# Results for films that contain iron (net spin moment per atom and density of states near the Fermi level)

For this table I ran SIESTA with PBE on 11 films that contain iron and took their net spin moment per atom and density of states near the Fermi level from the output.

```
crystal	crystal structure	film	net moment per atom (μB)	DOS within 0.2 eV of the Fermi level (states/eV per atom)
MnFe2Ni(110)	Pmmm	4.1 Å	2.540	1.15
FeCo(11-20)	WC type	7.5 Å	2.315	0.93
Fe2CoNi(110)	P4/mmm	8.2 Å	2.038	0.74
Fe2PdPt(110)	P4/mmm	5.8 Å	1.760	0.92
FeCo2Ge(110)	Heusler	6.1 Å	1.319	0.72
FePd3(110)	Pmmm	8.9 Å	1.034	0.77
FeNiPtMo(110)	P4mm	3.8 Å	0.942	0.93
FeGe(10-10)	P6/mmm	14.3 Å	0.817	0.70
FeB(001)	Cmcm	8.8 Å	0.768	0.78
TaFeN2(11-20)	P-6m2	5.9 Å	0.525	0.73
CsFeMoP2(100)	I-4m2	5.9 Å	0.492	0.67
```

I get the highest density of states near the Fermi level for MnFe2Ni(110) (1.15 states/eV per atom) and the lowest density of states near the Fermi level for CsFeMoP2(100) (0.67 states/eV per atom). I see a general trend: a higher density of states near the Fermi level usually comes with a larger net spin moment per atom. An exception I noticed is FeNiPtMo(110): its density of states near the Fermi level of 0.93 states/eV per atom is above the 0.74 states/eV per atom of Fe2CoNi(110), but its net spin moment per atom, 0.942 μB, is smaller than the 2.038 μB I get for Fe2CoNi(110). The 3 crystals that contain nickel have a mean density of states near the Fermi level of 0.94 states/eV per atom. For the others it is 0.78 states/eV per atom. The net spin moment per atom of Fe2CoNi(110) is 2.038 μB and that of TaFeN2(11-20) is 0.525 μB, even though their densities of states near the Fermi level are nearly equal (0.74 states/eV per atom and 0.73 states/eV per atom).